The table below lists the maximum gap near the Fermi level and defect formation energy of 12 point defects in crystals that contain tin, as calculated with PBEsol in VASP.

| crystal | crystal structure | defect | max. gap near the Fermi level (eV) | defect formation energy (eV) |
|---|---|---|---|---|
| GeSn3O8 | Cmmm | Sn vacancy (site 1 of 2), cell of 47 atoms | 0.99 | 12.005 |
| SrSnO3 | Imma | Sr vacancy, cell of 29 atoms | 1.73 | 9.287 |
| TiSnPb2O6 | P4mm | Sn-on-Ti antisite, cell of 40 atoms | 2.48 | 4.863 |
| Hf2TiSnO8 | Immm | O vacancy (next to 2 Hf and 1 Sn), cell of 23 atoms | 0.97 | 4.711 |
| Si4SnC5 | Cm | Cu interstitial, cell of 31 atoms | 1.16 | 4.542 |
| Si2GeSnO8 | Immm | O vacancy (next to 1 Ge, 1 Si and 1 Sn), cell of 35 atoms | 2.18 | 4.106 |
| RbKSn2O3 | R-3m | O vacancy, +1% biaxial strain in the (0001) plane, cell of 27 atoms | 0.34 | 4.085 |
| SiGe2SnO8 | P2 | O vacancy (site 3 of 4), cell of 23 atoms | 1.82 | 3.608 |
| SiSnC2 | P3m1 | C vacancy (next to 3 Si and 1 Sn), cell of 35 atoms | 0.52 | 2.712 |
| Sn3N4 | P31c | N vacancy (site 1 of 4), cell of 27 atoms | 0.55 | 1.601 |
| SnSiO4 | P2_1 | O interstitial, cell of 25 atoms | 2.19 | 1.411 |
| CdSi2SnO6 | C2/c | Sn-on-Cd antisite, cell of 40 atoms | 2.62 | 0.641 |

The maximum gap near the Fermi level is largest for the Sn-on-Cd antisite in CdSi2SnO6, at 2.62 eV, and smallest for the O vacancy in RbKSn2O3, at 0.34 eV. In this table, the defect formation energy and the maximum gap near the Fermi level show no clear relation. The 9 crystals that contain oxygen have a mean maximum gap near the Fermi level of 1.70 eV, while the others have one of 0.74 eV.